For 8 crystals that contain gold, the table gives the maximum zone-centre phonon frequency without LO shift and density as calculated with SevenNet-l3i5 in SevenNet. The formula gives the mean atomic mass, so no calculation enters it.

\begin{tabular}{lrrrr}
\hline
crystal & structure & mean atomic mass (u) & max. phonon at Γ, no LO shift (cm⁻¹) & density (g/cm³) \\
\hline
Cu2AuPt & F-43m & 129.8 & 145.18 & 14.56 \\
TiAu & CsCl type & 122.4 & 123.15 & 11.54 \\
Sr2Au2SeSF2 & P4mm & 89.8 & 281.65 & 7.52 \\
Mn6GaAuC2 & P4/mmm & 62.0 & 806.26 & 8.61 \\
AlAu2BSe4 & I-4 & 93.5 & 475.92 & 6.93 \\
In3AuP2Te2 & P-4m2 & 107.3 & 309.12 & 5.87 \\
Ti2In3Au3 & Amm2 & 128.9 & 192.40 & 11.11 \\
Cu5AuSn6 & P-3m1 & 102.2 & 195.86 & 8.49 \\
\hline
\end{tabular}

Crystals with a higher density mostly have a lower maximum zone-centre phonon frequency without LO shift. The tendency does not hold for Mn6GaAuC2 and Sr2Au2SeSF2. With 8.61 g/cm³ against 7.52 g/cm³, Mn6GaAuC2 has the higher density, yet its maximum zone-centre phonon frequency without LO shift (806.26 cm⁻¹) is higher than that of Sr2Au2SeSF2 (281.65 cm⁻¹).